## Calculated distance to the site's neighbours, density of states near the Fermi level and change in volume per atom of point defects in crystals that contain germanium

This table gives distance to the site's neighbours, density of states near the Fermi level and change in volume per atom for 9 point defects in crystals that contain germanium, all values calculated with PBEsol in the unnamed code.

| crystal | crystal structure | defect | mean distance to neighbours (Å) | DOS within 0.4 eV of the Fermi level (states/eV per atom) | change in volume (%) |
|---|---|---|---|---|---|
| W3Si4Ge2 | C2/m | 6.25% Ga | 2.66 | 0.2 | 0.42 |
| Mn2CoIrGe2 | P-6m2 | Cu-doped, cell of 36 atoms | 2.59 | 0.7 | -0.84 |
| Ti3Co3SiGe2 | P-6 | Al-doped, cell of 27 atoms | 2.55 | 0.7 | 0.36 |
| Fe6Ge2B | P-62m | Sb-doped, cell of 27 atoms | 2.54 | 0.7 | 2.51 |
| Fe3Ge | P6_3/mmc | Mn-doped, cell of 24 atoms | 2.53 | 0.9 | 0.02 |
| Fe2Co3Ge | P-3m1 | Ni-doped, cell of 36 atoms | 2.49 | 0.9 | -0.54 |
| Si3Ge4Sn | Cm | Al-doped, cell of 32 atoms | 2.48 | 0.1 | 0.50 |
| Ge | diamond | 3.12% Li | 2.43 | 0.2 | 0.13 |
| YCo2Ge2 | I4/mmm | Si-doped, cell of 25 atoms | 2.29 | 0.7 | -0.69 |

W3Si4Ge2 with 6.25% Ga has the largest distance to the site's neighbours in the table, at 2.66 Å, and Si-doped YCo2Ge2 the smallest, at 2.29 Å. The table shows no clear relation between change in volume per atom and distance to the site's neighbours.